A table of substitution energy, distance to the site's neighbours and change in volume per atom for arsenic-doped crystals

This table lists the substitution energy, distance to the site's neighbours and change in volume per atom of 12 arsenic-doped crystals. The values were calculated with MACE-MPA-0 in MACE.

| crystal | crystal structure | defect | substitution energy (eV) | mean distance to neighbours (Å) | change in volume (%) |
|---|---|---|---|---|---|
| SiO2 | P1 | As-doped, cell of 24 atoms | 6.350 | 2.2926 | 1.350 |
| MgZn2S3 | P3m1 | As-doped, cell of 48 atoms | 2.807 | 2.4809 | 0.988 |
| Mg2CdSe3 | Cc | As-doped, cell of 36 atoms | 1.788 | 2.5533 | 0.814 |
| NiSi3P4 | Fmm2 | As-doped, +0.75% biaxial strain in the (110) plane, cell of 32 atoms | 1.124 | 2.4048 | 0.775 |
| VCo2Si6 | P-3m1 | As-doped, cell of 36 atoms | -0.036 | 2.5919 | 0.634 |
| TiSi2 | Fddd | As-doped, +1% biaxial strain in the (001) plane, cell of 36 atoms | 0.185 | 2.7265 | 0.220 |
| Al6Ge5 | R-3c | As-doped, cell of 66 atoms | -0.536 | 2.6667 | -0.054 |
| Ti2Si3Ge | P2 | As-doped, cell of 36 atoms | -0.142 | 2.7174 | -0.147 |
| Ba5Si3 | P4/ncc | As-doped, cell of 32 atoms | -1.323 | 2.5474 | -0.370 |
| Mg2Ge | antifluorite | As-doped, cell of 24 atoms | -0.704 | 2.8289 | -0.431 |
| Be4Te3Se | P-43m | As-doped, cell of 32 atoms | 0.640 | 2.2273 | -1.213 |
| La2Sb | I4/mmm | As-doped, cell of 30 atoms | -0.128 | 3.2900 | -1.308 |

The columns for change in volume per atom and substitution energy show a trend. The substitution energy mostly increases as the change in volume per atom increases. The trend does not hold for As-doped Al6Ge5 and As-doped Be4Te3Se. As-doped Al6Ge5 has a change in volume per atom of -0.054 %, while As-doped Be4Te3Se has -1.213 %. However, As-doped Al6Ge5 has a substitution energy of -0.536 eV, which is lower than the 0.640 eV of As-doped Be4Te3Se. Of all crystals in the table, As-doped SiO2 has the largest change in volume per atom, at 1.350 %. As-doped La2Sb has the smallest change in volume per atom, at -1.308 %.